Below you'll find substitution energy and gap between filled and empty levels of 13 iron-doped crystals, as calculated with r2SCAN in GPAW 26.7.0.

| crystal | crystal structure | defect | substitution energy (eV) | gap between filled and empty levels (eV) |
|---|---|---|---|---|
| AgGaS2 | I-42d | Fe-doped, cell of 32 atoms | 1.0 | 0.79 |
| Ba2SrTi3O9 | Amm2 | Fe-doped, cell of 30 atoms | 6.4 | 0.64 |
| Ge | P6_3/mmc | Fe-doped, cell of 48 atoms | 2.3 | 0.50 |
| GaAs | zinc blende | Fe-doped, cell of 32 atoms | 1.6 | 0.42 |
| AlIn3N4 | P-43m | Fe-doped, cell of 32 atoms | 3.2 | 0.38 |
| CuInS2 | I-42d | Fe-doped, cell of 32 atoms | 0.6 | 0.28 |
| In2AsP | P3m1 | Fe-doped, cell of 36 atoms | 1.4 | 0.25 |
| GaCuSe2 | I-42d | Fe-doped, cell of 32 atoms | 1.0 | 0.22 |
| Al2Ga3As5 | R3m | Fe-doped, cell of 30 atoms | 1.6 | 0.18 |
| Al2Ru | Fddd | Fe-doped, cell of 48 atoms | 1.9 | 0.15 |
| TiSiC2 | P3m1 | Fe-doped, cell of 48 atoms | 2.8 | 0.00 |
| CdTe | zinc blende | Fe-doped, cell of 32 atoms | 1.5 | 0.00 |
| Si5SnC6 | P31m | Fe-doped, cell of 36 atoms | 3.5 | 0.00 |

Comparing gap between filled and empty levels with substitution energy across the table, I don't see a clear pattern. All defects here are neutral, with energies given for atoms exchanged with the pure elements.